## Calculated density of states near the Fermi level and minimum optical phonon frequency of crystals that contain gallium

Table 1 lists the density of states near the Fermi level and minimum optical phonon frequency of 18 crystals that contain gallium. I calculated all values with LDA in SIESTA 5.4.2.

```
crystal	DOS within 0.2 eV of the Fermi level (states/eV per atom)	min. optical phonon at Γ (cm⁻¹)
GaInSbP (P3m1)	0.2	35.28
Ga2SeO2 (I4/mmm)	0.2	-89.06
Ga2Pd (antifluorite)	0.4	168.41
NbGa2 (P6/mmm)	0.5	83.17
ScGa3C3 (P-6m2)	0.5	54.04
ZnGa (P4/mmm)	0.4	97.83
GaBSbN (P-6m2)	0.1	-229.45
LiGaAu (half-Heusler)	0.4	158.85
Ga2Ge2Se5 (P-3m1)	0.2	-46.95
Sc2ZnGa (Heusler)	0.7	158.02
AlGaRu2 (Heusler)	0.8	177.48
GaInBiSb (R3m)	0.1	30.49
Ga2Ge2S5 (P-3m1)	0.1	-45.44
LiGa3 (Cu3Au type)	0.3	98.00
GaInSbAs (P3m1)	0.1	34.38
GaIn3 (Cmmm)	0.4	20.69
AlGaNi2 (Heusler)	0.4	168.59
GaSbAs2 (P3m1)	0.2	20.24
```

Crystals with a higher density of states near the Fermi level tend to have a higher minimum optical phonon frequency as well, although the trend is not strict. An exception is Ga2SeO2: its density of states near the Fermi level of 0.2 states/eV per atom is higher than that of GaInBiSb (0.1 states/eV per atom), but its minimum optical phonon frequency is lower, -89.06 cm⁻¹ compared with 30.49 cm⁻¹. Negative values in the table of phonon frequencies stand for imaginary frequencies. Where they appear, the structure is not stable in the form considered here.